This table gives the change in volume per atom and distance to the site's neighbours of 10 fluorine-doped crystals. The values are results of calculations with PBEsol in Quantum ESPRESSO 7.5.

| crystal | crystal structure | defect | change in volume (%) | mean distance to neighbours (Å) |
|---|---|---|---|---|
| BaO | rock salt | F-doped, cell of 32 atoms | -0.2 | 2.842 |
| LaO | rock salt | F-doped, cell of 32 atoms | 0.2 | 2.617 |
| ZrO2 | P4_2/nmc | F-doped, cell of 24 atoms | 0.4 | 2.163 |
| IrO2 | P4_2/mnm | F-doped, cell of 24 atoms | 1.1 | 2.072 |
| ZrTiCN | R3m | F-doped, cell of 28 atoms | 1.2 | 2.370 |
| TaNb5N6 | Pmm2 | F-doped, cell of 24 atoms | 1.3 | 2.291 |
| LiCrO2 | R-3m | F-doped, cell of 28 atoms | 1.3 | 2.147 |
| Ti2CN | R-3m | F-doped, cell of 28 atoms | 1.5 | 2.277 |
| HfSi3O8 | C2 | F-doped, cell of 24 atoms | 1.5 | 1.651 |
| In2SiGeO7 | Cm | F-doped, cell of 33 atoms | 2.8 | 1.987 |

On the whole, the distance to the site's neighbours is smaller where the change in volume per atom is larger. This is a tendency, not a law. Not every pair follows this. F-doped Ti2CN has a change in volume per atom of 1.5 %, and F-doped IrO2 one of 1.1 %. The distance to the site's neighbours of F-doped Ti2CN is larger, however, at 2.277 Å compared with 2.072 Å. Among these crystals, the change in volume per atom of F-doped In2SiGeO7 is largest, namely 2.8 %. That of F-doped BaO is smallest, namely -0.2 %.